We calculate the density and band gap of 8 crystals that contain fluorine with PBE in CP2K and collect the values in the table below. With PBE, volumes usually turn out slightly larger than measured, so the densities fall slightly short.

```
crystal             structure  density (g/cm³)  band gap (eV)
LiNb2AgN3F3                C2              4.9            1.2
Ba2Ru2N3F3               Fmm2              4.7            0.0
BaMgF4                 P4/mmm              4.2            5.0
Cd3Br4F2               I4/mmm              4.1            1.7
Rb2BrF                 P4/mbm              3.4            3.5
LiCrF4                   P2/m              3.3            1.7
YSc2F9                   Cmmm              2.7            6.1
KCaF3        cubic perovskite              2.5            6.1
```

A larger band gap tends to go with a lower density. Compare BaMgF4 with LiCrF4: BaMgF4 has the larger band gap (5.0 eV versus 1.7 eV) but the higher density (4.2 g/cm³ versus 3.3 g/cm³). Of all entries, LiNb2AgN3F3 reaches the highest density (4.9 g/cm³), while KCaF3 stays at the lowest (2.5 g/cm³).